Band gap, volume per atom and density in crystals of four elements

The table lists the band gap, volume per atom and density of 11 crystals of four elements, all calculated with PBE in VASP 6.6.1. Measured band gaps are usually larger than those that PBE gives.

```
crystal      structure  band gap (eV)  volume per atom (Å³)  density (g/cm³)
Zn2Hg2Te3Se       Pmm2           0.00                 31.47            6.554
HfCo2MoSi2      Pmc2_1           0.00                 13.47            9.215
TiNiMo2Ge8          Pm           0.00                 16.28            7.477
Ta2NbCN2            Pm           0.00                 11.80           11.607
K2NaNb3Se9        P3m1           0.19                 27.87            4.332
Sc2GaInSe6          R3           0.30                 24.69            5.033
MgCdSeS           Pmm2           1.57                 26.34            3.905
ZrIn2PbO6          R32           1.76                 14.05            7.375
Sc2Si3N4O3     P-42_1m           2.35                 11.20            3.439
WMoPb2O8           I-4           2.98                 15.62            7.285
Mg3ZnSi4N8          P1           3.60                 10.77            3.496
```

Crystals with a higher density mostly have a smaller band gap. Compare ZrIn2PbO6 and K2NaNb3Se9. The density of ZrIn2PbO6 is higher, 7.375 g/cm³ against 4.332 g/cm³, but its band gap is larger: 1.76 eV against 0.19 eV. Likewise, WMoPb2O8 has a higher density than MgCdSeS (7.285 g/cm³ against 3.905 g/cm³), and still its band gap of 2.98 eV is larger than the 1.57 eV we compute for MgCdSeS. For TiNiMo2Ge8 and ZrIn2PbO6, the density is almost equal at 7.477 g/cm³ and 7.375 g/cm³, whereas the band gap comes to 0.00 eV and 1.76 eV.